Computed maximum shift of a host atom, gap between filled and empty levels and defect formation energy of point defects in crystals that contain magnesium

Calculations with r2SCAN+D3(BJ), performed in the unnamed plane-wave code, yield the maximum shift of a host atom, gap between filled and empty levels and defect formation energy of the 10 point defects in crystals that contain magnesium listed below.

```
crystal      crystal structure                                                                     defect  max. shift of a host atom (Å)  gap between filled and empty levels (eV)  defect formation energy (eV)
MgZnCd2S4                 P3m1                        S vacancy (next to 1 Mg and 3 Zn), cell of 31 atoms                          0.752                                       1.6                         4.496
MgSnO2                      Pm                                          Sn interstitial, cell of 25 atoms                          0.449                                       0.6                         1.702
MgCl2                CdI2 type  Li interstitial, +1% biaxial strain in the (0001) plane, cell of 28 atoms                          0.285                                       0.0                         1.831
KMgScN2                  P-4m2                                               Mg vacancy, cell of 39 atoms                          0.268                                       0.0                         4.809
MgZnO2                    P3m1                        O vacancy (next to 1 Mg and 3 Zn), cell of 35 atoms                          0.240                                       2.6                         4.710
Ba3MgTaNbO9               P3m1                                 Ba vacancy (site 1 of 3), cell of 29 atoms                          0.167                                       0.0                        10.341
Mg2Zn3TeSe4                R3m                          Te-on-Se antisite (site 4 of 4), cell of 40 atoms                          0.151                                       1.2                         1.082
Mg2Al3GaO8                R-3m                        O vacancy (next to 3 Al and 1 Mg), cell of 27 atoms                          0.148                                       2.8                         7.364
Mg2SiO4                 spinel                                                O vacancy, cell of 55 atoms                          0.098                                       3.9                         6.981
Mg3Sb2                   P-3m1                                 Mg vacancy (6-fold site), cell of 44 atoms                          0.098                                       0.0                         2.227
```

Of the crystals listed, 5 contain oxygen. Their mean gap between filled and empty levels is 2.0 eV, while that of the others is 0.6 eV. The maximum shift of a host atom gives no reliable indication of the gap between filled and empty levels in this set. All defects considered are neutral. Their energies are given for exchange of atoms with the pure elements.